Calculations with HSE06 in VASP give the band gaps of the 9 crystals that contain nitrogen listed here. All structures used here had previously been relaxed with r2SCAN. The mean atomic mass follows from the formula alone and does not come from the calculations.

```
crystal       structure  band gap (eV)  mean atomic mass (u)
GaAl3N4            R-3m           4.55                    26
AlN           rock salt           6.09                    20
InAlN2           Pmn2_1           2.22                    42
ScInN2            P-4m2           2.31                    47
YScInN3            Imm2           2.27                    48
ScAl2Ga3N6        P-4m2           3.65                    33
InH3NF3            Aem2           6.25                    24
CuAg2Se3C3N3         Cm           2.90                    50
Ga2InN3            Imm2           1.85                    49
```

Of the crystals in the table, InH3NF3 has the largest band gap at 6.25 eV, and Ga2InN3 has the smallest, at 1.85 eV. On the whole, the crystals whose mean atomic mass is higher are those whose band gap is smaller. CuAg2Se3C3N3 and InAlN2 go against this tendency. The mean atomic mass of CuAg2Se3C3N3 is higher (50 u against 42 u), while its band gap is larger: 2.90 eV against 2.22 eV.